The table below lists the density, mean nearest-neighbour distance and formation energy of 9 crystals of space group Cmce, all calculated with PBEsol in VASP.

```
crystal   density (g/cm³)  mean nearest-neighbour distance (Å)  formation energy (eV/atom)
LaSO                 5.49                                2.280                       -2.73
LaSeO                6.39                                2.395                       -2.66
LaTeO                6.83                                2.553                       -2.44
Ca2RuO4              4.77                                2.053                       -2.24
SrSiN2               4.38                                1.936                       -1.33
Ba2CuH6              4.84                                2.052                       -0.36
YPb2                 9.88                                3.177                       -0.35
CoGe2                8.07                                2.441                       -0.24
Ag2AuBi2            12.23                                2.875                        0.07
```

As a loose trend, the density is higher in those crystals whose mean nearest-neighbour distance is larger. One pair that breaks the pattern is LaTeO and CoGe2. Although LaTeO has a larger mean nearest-neighbour distance (2.553 Å, compared with 2.441 Å for CoGe2), its density is lower (6.83 g/cm³, compared with 8.07 g/cm³). YPb2 has the largest mean nearest-neighbour distance in the table, 3.177 Å, and SrSiN2 the smallest mean nearest-neighbour distance, 1.936 Å. Where only one element changes, going down a group of the periodic table, the mean nearest-neighbour distance climbs each time (LaSO 2.280 Å, LaSeO 2.395 Å, LaTeO 2.553 Å).